### Crystals of four elements: volume per atom and longitudinal speed of sound

The table lists the volume per atom and longitudinal speed of sound of 12 crystals of four elements. All values were calculated with PBEsol in the unnamed code. Calculations of this kind do not establish that all these crystals can be made. Some of them exist only on paper.

```
crystal,structure,volume per atom (Å³),longitudinal speed of sound (km/s)
PtIrWMo,Pmm2,14.77,5.6
Al3SbAsP,Pmm2,23.91,5.8
Nb4Al2CN,P-3m1,14.07,6.9
YSc2In2N5,Imm2,12.35,7.2
HfTiAsC,P4/mmm,14.99,5.9
AlGa2In3As6,C222,25.32,4.5
ZnHgTeSe,P3m1,28.24,3.2
Cs4AgAu3O4,Fmm2,26.11,2.4
Al4GeSb2Te,I-42m,27.88,4.7
Hf2NbMo3N6,P-62m,10.56,7.5
Al2Ga2Sb3P,Cmm2,26.48,4.7
Sn4Te2SeS,P2/m,27.86,3.9
```

The largest volume per atom in the table is that of ZnHgTeSe, 28.24 Å³. The smallest is that of Hf2NbMo3N6, 10.56 Å³. In general, a higher longitudinal speed of sound goes with a smaller volume per atom, with some exceptions. The tendency does not hold for Al4GeSb2Te and Cs4AgAu3O4. Although the longitudinal speed of sound of Al4GeSb2Te is higher (4.7 km/s against 2.4 km/s), its volume per atom is larger (27.88 Å³ against 26.11 Å³). The 3 crystals that contain nitrogen have a mean volume per atom of 12.33 Å³. The others have a mean of 23.95 Å³.